**Table of crystals of three elements with Fermi velocity and density of states at the Fermi level**

The following table holds Fermi velocity and density of states at the Fermi level of 10 crystals of three elements, as computed with WC in FLEUR. The structures come from an earlier relaxation with PBEsol, a different method from the one used here.

| crystal | structure | mean Fermi velocity (×10⁵ m/s) | DOS at the Fermi level (states/eV per atom) |
|---|---|---|---|
| WSiC2 | P-4m2 | 4.01 | 0.703 |
| MoSiC2 | P-4m2 | 3.97 | 0.678 |
| NbAlW | P-6m2 | 4.59 | 0.664 |
| ZrTaSi2 | R-3m | 5.11 | 0.623 |
| TaAlW | P-6m2 | 4.92 | 0.620 |
| NbSnC2 | P-4m2 | 4.21 | 0.525 |
| TiAlW | P-6m2 | 5.07 | 0.445 |
| TaSnC2 | P-4m2 | 5.13 | 0.418 |
| HfAlW | P-6m2 | 6.20 | 0.407 |
| ZrTaC2 | R-3m | 7.73 | 0.290 |

The Fermi velocity and the density of states at the Fermi level tend to move in opposite directions: a higher Fermi velocity usually comes with a lower density of states at the Fermi level. ZrTaSi2 and NbSnC2 do not fit the tendency. With the higher Fermi velocity (5.11 ×10⁵ m/s against 4.21 ×10⁵ m/s), ZrTaSi2 still has the higher density of states at the Fermi level (0.623 states/eV per atom against 0.525 states/eV per atom). Among these crystals, 3 contain silicon. Their density of states at the Fermi level averages 0.668 states/eV per atom, while the rest average 0.481 states/eV per atom.